### A table of maximum gap near the Fermi level and defect formation energy for point defects in crystals that contain scandium

Here are 16 point defects in crystals that contain scandium, each with its maximum gap near the Fermi level and defect formation energy as calculated with PBEsol in GPAW 26.7.0.

```
crystal	crystal structure	defect	max. gap near the Fermi level (eV)	defect formation energy (eV)
Y3ScAl4In4N12	P3m1	Y-on-In antisite (site 1 of 2), cell of 24 atoms	1.368	-3.96
Sc2AlInN4	P3m1	Sc-on-Al antisite, cell of 32 atoms	1.817	-1.40
ScAlTeC	R3m	H interstitial, cell of 29 atoms	0.498	-0.44
ScAlCu2O4	P2/m	O interstitial, cell of 33 atoms	1.233	-0.22
ScCu3Se3	R-3	Se interstitial, cell of 29 atoms	0.386	1.86
ScAlMgO4	R3m	Al-on-Sc antisite, cell of 28 atoms	3.609	2.19
Sc3Al3WO12	R3	O interstitial, cell of 39 atoms	2.658	2.47
Sc3Al2N5	C2/m	N vacancy (site 1 of 3), cell of 29 atoms	0.366	3.59
ScInO3	R32	Cu interstitial, cell of 41 atoms	1.273	3.90
Y2Sc3InN6	C2/m	In-on-Y antisite, cell of 24 atoms	0.920	4.06
ScAlInN3	P3m1	N vacancy (next to 3 Al and 3 Sc), cell of 23 atoms	0.688	4.21
Y2Sc3N5	C2/m	Sc interstitial, cell of 31 atoms	0.555	5.02
ScZnInO4	R3m	Zn vacancy, cell of 27 atoms	1.956	5.86
MgSc2Se4	spinel	Sc vacancy, cell of 27 atoms	1.144	6.69
Y3Sc2InN6	P2/m	Y vacancy (site 1 of 2), cell of 23 atoms	0.837	9.26
ScAl3O6	P-3m1	Sc vacancy, cell of 39 atoms	4.021	13.73
```

By defect formation energy, the Sc vacancy in ScAl3O6 comes out on top with 13.73 eV and the Y-on-In antisite in Y3ScAl4In4N12 at the bottom with -3.96 eV. The maximum gap near the Fermi level does not follow the defect formation energy in any clear way. These energies are for neutral defects, taking the pure elements as the source and sink of atoms.